The following table covers 10 films with (11-20) faces and gives their electron affinity and ionisation energy as calculated with PBE in PySCF. These calculations use structures previously relaxed with PBEsol.

| crystal | crystal structure | film | electron affinity (eV) | ionisation energy (eV) |
|---|---|---|---|---|
| BiSb(11-20) | R3m | 4.4 Å | 4.32 | 4.3 |
| GeSnTeSe(11-20) | R3m | 6.3 Å | 4.11 | 4.5 |
| GeTe(11-20) | R3m | 10.4 Å | 4.13 | 4.6 |
| AlIn2Sb2As(11-20) | P3m1 | 8.9 Å | 3.82 | 4.7 |
| Al2CO(11-20) | P-6m2 | 5.2 Å | 2.77 | 4.8 |
| In3As2P(11-20) | P3m1 | 8.5 Å | 3.88 | 4.9 |
| SnGeSiC(11-20) | R3m | 3.7 Å | 4.21 | 5.0 |
| HgSe(11-20) | wurtzite | 8.7 Å | 4.62 | 5.4 |
| K2BrCl(11-20) | R-3m | 6.8 Å | 1.62 | 5.5 |
| CdS(11-20) | wurtzite | 8.3 Å | 4.08 | 6.1 |

At 6.1 eV, the ionisation energy of CdS(11-20) is the highest in the set. BiSb(11-20) has the lowest, 4.3 eV. Across the table, the ionisation energy and the electron affinity vary without a clear connection.